# Computed mean nearest-neighbour distance, formation energy and density of crystals of space group P4/mmm

Below are 8 crystals of space group P4/mmm. For each, the mean nearest-neighbour distance, formation energy and density were calculated with PW91, using VASP 6.6.1.

| crystal | mean nearest-neighbour distance (Å) | formation energy (eV/atom) | density (g/cm³) |
|---|---|---|---|
| Ba2ScNbO6 | 2.20 | -3.1079 | 5.82 |
| FePd | 2.69 | -0.0324 | 9.74 |
| Sr2ScNbO6 | 2.16 | -3.1187 | 4.94 |
| Ni3Pd | 2.50 | 0.0353 | 9.68 |
| Sr2TiNbSe6 | 2.71 | -1.1920 | 4.99 |
| Mg2ScNbO6 | 2.09 | -2.4597 | 3.63 |
| Ca2ScNbO6 | 2.13 | -3.0326 | 3.92 |
| ZnNiCu2 | 2.55 | -0.1246 | 8.63 |

A trend is visible. Crystals with a higher formation energy mostly show a higher density. Mg2ScNbO6 is an exception. Its formation energy is higher than that of Ba2ScNbO6 (-2.4597 eV/atom against -3.1079 eV/atom). Yet its density, 3.63 g/cm³, is lower than that of Ba2ScNbO6, 5.82 g/cm³.